Calculated values of minimum direct gap and ionisation energy for 8 films that contain gallium follow. All runs used PBE+D3(BJ) in VASP 6.6.1. Before these calculations, each structure was relaxed with PBEsol.

| crystal | crystal structure | film | minimum direct gap (eV) | ionisation energy (eV) |
|---|---|---|---|---|
| Ga2InSb2As(11-20) | P3m1 | 8.6 Å | 0.910 | 4.6 |
| AlGa2SbAs2(010) | Imm2 | 8.3 Å | 0.972 | 4.8 |
| GaAs(110) | zinc blende | 12.1 Å | 0.992 | 4.9 |
| GaCuTeS(11-20) | R3m | 7.9 Å | 1.088 | 4.8 |
| AlGa2As3(11-20) | P3m1 | 10.1 Å | 1.149 | 5.0 |
| Ga2InN3(100) | Cmc2_1 | 5.0 Å | 1.157 | 5.9 |
| GaInSbAs(11-20) | R3m | 4.3 Å | 1.501 | 4.9 |
| GaP(11-20) | wurtzite | 3.8 Å | 1.999 | 5.8 |

As a rule, a higher ionisation energy goes with a larger minimum direct gap in this table. One exception: AlGa2As3(11-20) has a higher ionisation energy than GaInSbAs(11-20) (5.0 eV against 4.9 eV), while its minimum direct gap is smaller (1.149 eV against 1.501 eV). GaP(11-20) has the largest minimum direct gap in the table (1.999 eV), and Ga2InSb2As(11-20) has the smallest (0.910 eV). Mean minimum direct gap: 1.105 eV for the 5 crystals that contain arsenic, 1.415 eV for the rest.